For 10 crystals of space group Cm that contain sulfur, the band gap and effective electron mass were calculated with LDA, using SIESTA, and the results are collected in the table. The geometries come from a prior relaxation with PBE+D3(BJ), a method other than the one used for the properties.

| crystal | band gap (eV) | electron mass (mₑ) |
|---|---|---|
| W3MoS2O6 | 0.81 | 0.7 |
| W3MoS8 | 0.81 | 0.6 |
| BiSbS3 | 0.45 | 0.2 |
| Ga2In2Se3S | 0.42 | 0.1 |
| Ga6TeSe3S2 | 0.73 | 0.1 |
| Ga5InSe4S2 | 0.72 | 0.1 |
| Bi4Te3S3 | 0.45 | 0.3 |
| W3MoS6O2 | 0.76 | 0.9 |
| In4TeSeS2 | 0.34 | 0.1 |
| W3MoS4O4 | 0.72 | 0.6 |

Although Ga6TeSe3S2 (0.73 eV) and W3MoS4O4 (0.72 eV) hardly differ in band gap, the effective electron mass is 0.1 mₑ for the first and 0.6 mₑ for the second. In most pairs of crystals, the one with the larger band gap also has the larger effective electron mass. Compare Ga6TeSe3S2 with Bi4Te3S3: although Ga6TeSe3S2 has the larger band gap, 0.73 eV as opposed to 0.45 eV, its effective electron mass (0.1 mₑ) is smaller than that of Bi4Te3S3 (0.3 mₑ). If only the 4 crystals that contain molybdenum are taken, the mean effective electron mass is 0.7 mₑ. For the crystals that remain it is 0.1 mₑ.